Point defects in crystals that contain oxygen, calculated maximum gap near the Fermi level and maximum atomic spin moment

Calculations with revTPSS in VASP 6.6.1 gave the maximum gap near the Fermi level and maximum atomic spin moment shown here. The set covers 8 point defects in crystals that contain oxygen. Relaxation of the structures preceded these runs and used r2SCAN.

```json
[
  {"crystal": "CaAs2O6", "crystal structure": "P-31m", "defect": "Sn-doped, cell of 27 atoms", "max. gap near the Fermi level (eV)": 3.679, "max. spin moment of an atom (μB)": 0.1},
  {"crystal": "SiO2", "crystal structure": "P3_221", "defect": "Bi-doped, cell of 27 atoms", "max. gap near the Fermi level (eV)": 4.281, "max. spin moment of an atom (μB)": 0.3},
  {"crystal": "BeO", "crystal structure": "P4_2/mnm", "defect": "Ga-doped, cell of 32 atoms", "max. gap near the Fermi level (eV)": 4.594, "max. spin moment of an atom (μB)": 0.3},
  {"crystal": "K2WO4", "crystal structure": "C2/m", "defect": "Ta-doped, cell of 28 atoms", "max. gap near the Fermi level (eV)": 4.281, "max. spin moment of an atom (μB)": 0.5},
  {"crystal": "ScInO3", "crystal structure": "R-3", "defect": "Sc vacancy, cell of 39 atoms", "max. gap near the Fermi level (eV)": 2.643, "max. spin moment of an atom (μB)": 0.5},
  {"crystal": "WO3", "crystal structure": "P6/mmm", "defect": "16.7% Pt", "max. gap near the Fermi level (eV)": 0.476, "max. spin moment of an atom (μB)": 0.5},
  {"crystal": "CaV2O6", "crystal structure": "C2/m", "defect": "Sn-doped, cell of 27 atoms", "max. gap near the Fermi level (eV)": 2.051, "max. spin moment of an atom (μB)": 0.7},
  {"crystal": "Sr2MnO4", "crystal structure": "I4/mmm", "defect": "Mn-on-Sr antisite, cell of 28 atoms", "max. gap near the Fermi level (eV)": 0.285, "max. spin moment of an atom (μB)": 4.4}
]
```

In most cases, where the maximum gap near the Fermi level is larger, the maximum atomic spin moment is smaller. Compare Bi-doped SiO2 and Sn-doped CaAs2O6. Bi-doped SiO2 has the larger maximum gap near the Fermi level, 4.281 eV against 3.679 eV. Its maximum atomic spin moment, 0.3 μB, is still larger than the 0.1 μB of Sn-doped CaAs2O6. The maximum gap near the Fermi level is largest for Ga-doped BeO and smallest for the Mn-on-Sr antisite in Sr2MnO4. The two values are 4.594 eV and 0.285 eV.